**Silicon vacancies, defect formation energy and maximum gap near the Fermi level**

We ran PBEsol calculations in GPAW for 7 silicon vacancies. The table gives the resulting defect formation energy and maximum gap near the Fermi level for each of them.

| crystal | crystal structure | defect | defect formation energy (eV) | max. gap near the Fermi level (eV) |
|---|---|---|---|---|
| SnSiO4 | Cmmm | Si vacancy, cell of 23 atoms | 13.5 | 2.2 |
| Si4PbC5 | I-4 | Si vacancy, cell of 29 atoms | 8.0 | 0.8 |
| Si2CN4 | Aea2 | Si vacancy, cell of 27 atoms | 11.9 | 3.7 |
| SiPb2Se4 | P2_1/c | Si vacancy, cell of 27 atoms | 2.8 | 0.8 |
| SiC | P6_3mc | Si vacancy (site 2 of 3), cell of 47 atoms | 6.8 | 0.4 |
| Si2GeN4 | Pm | Si vacancy (site 1 of 4), cell of 27 atoms | 11.7 | 2.7 |
| Si5Ge | C2/m | Si vacancy (site 3 of 5), cell of 23 atoms | 2.7 | 0.4 |

On the whole, a higher defect formation energy tends to come with a larger maximum gap near the Fermi level. This does not hold for the Si vacancy in SnSiO4 and the Si vacancy in Si2CN4. The defect formation energy of the Si vacancy in SnSiO4 is higher (13.5 eV against 11.9 eV), but its maximum gap near the Fermi level of 2.2 eV is smaller than the 3.7 eV of the Si vacancy in Si2CN4. Of all crystals here, the Si vacancy in Si5Ge comes out with the lowest defect formation energy, 2.7 eV. At the other end is the Si vacancy in SnSiO4, with 13.5 eV. Each defect is neutral, and its energy assumes that atoms are exchanged with the pure elements.